We calculated the volume per atom and density of 9 crystals of space group R3m that contain oxygen. The method was PET-OMAD-S. The program was UPET. The results are collected in the table below.

| crystal | volume per atom (Å³) | density (g/cm³) |
|---|---|---|
| InCuO2 | 13.47 | 6.482 |
| SrZrO3 | 14.13 | 5.330 |
| SrHfO3 | 13.78 | 7.573 |
| CsBrO3 | 19.65 | 4.407 |
| AgCNO | 14.54 | 4.279 |
| GaAgO2 | 13.23 | 6.577 |
| RbBrO3 | 17.76 | 3.989 |
| KBrO3 | 16.81 | 3.299 |
| KClO3 | 16.85 | 2.415 |

Now compare the volume per atom with the density. Crystals with a larger volume per atom mostly have a lower density. This is a tendency, not a strict rule. Be careful with this trend. For CsBrO3, the volume per atom is 19.65 Å³ and the density is 4.407 g/cm³. For KBrO3, the volume per atom is 16.81 Å³ and the density is 3.299 g/cm³. Here the larger volume per atom comes with a density that is higher. The atoms of CsBrO3 have a mean mass of 52.16 u. For KBrO3, the mean mass is 33.40 u. This difference makes CsBrO3 the denser crystal. It does so even though CsBrO3 has the larger volume per atom. Density is simply mean atomic mass divided by volume per atom.